# Computed minimum direct gaps of crystals of three elements

The table lists minimum direct gaps for 10 crystals of three elements, calculated at the WC level with GPAW 26.7.0. The geometries were relaxed with r2SCAN prior to these calculations. Unlike the other columns, the mean atomic mass follows directly from the formula.

```
crystal  structure  mean atomic mass (u)  minimum direct gap (eV)
TiWO5       Pmn2_1                  44.5                    1.624
Zn3SeS2         Cm                  56.5                    1.569
BiOF        P4/nmm                  81.3                    3.126
Na3NbO8      I-42m                  24.2                    2.733
TaNbO5        P2/m                  50.6                    1.584
KIO3          P6_3                  42.8                    4.493
Na3ScF6      Fm-3m                  22.8                    5.851
Hf2N2O      I4/mmm                  80.2                    2.105
Al6PN5          Cm                  21.9                    0.701
TaVO5       P2_1/m                  44.6                    1.619
```

Among these crystals, the largest minimum direct gap belongs to Na3ScF6 and the smallest minimum direct gap to Al6PN5. The minimum direct gap and the mean atomic mass show no clear relation in this table.